The table lists the minimum direct gap, effective electron mass and formation energy of 8 crystals that contain tantalum, calculated with PBEsol in GPAW. Mean atomic mass comes from the formula, not from the calculations.

| crystal | minimum direct gap (eV) | electron mass (mₑ) | mean atomic mass (u) | formation energy (eV/atom) |
|---|---|---|---|---|
| TaAl3O7 (C222_1) | 2.97 | 0.747 | 33.99 | -2.614 |
| ScTa3O9 (Pnma) | 2.67 | 1.079 | 56.29 | -2.988 |
| Lu2TaNbO8 (P2) | 3.65 | 3.964 | 62.65 | -3.242 |
| LiTaS2 (P6_3/mmc) | 1.67 | 0.461 | 63.00 | -1.130 |
| Ta2O5 (Pbam) | 2.92 | 0.695 | 63.13 | -2.749 |
| LaTaSn2O6 (Fm-3m) | 1.17 | 0.256 | 65.33 | -2.065 |
| TaPb2BiO6 (Fm-3m) | 0.74 | 0.315 | 90.03 | -1.630 |
| TaCu3Te3Se (R3m) | 1.60 | 0.965 | 104.17 | -0.290 |

Where the minimum direct gap is larger, the formation energy is mostly lower. TaAl3O7 runs against this: its minimum direct gap is larger than that of ScTa3O9 (2.97 eV against 2.67 eV), but its formation energy is higher (-2.614 eV/atom against -2.988 eV/atom). The formation energy ranges from -3.242 eV/atom for Lu2TaNbO8 to -0.290 eV/atom for TaCu3Te3Se.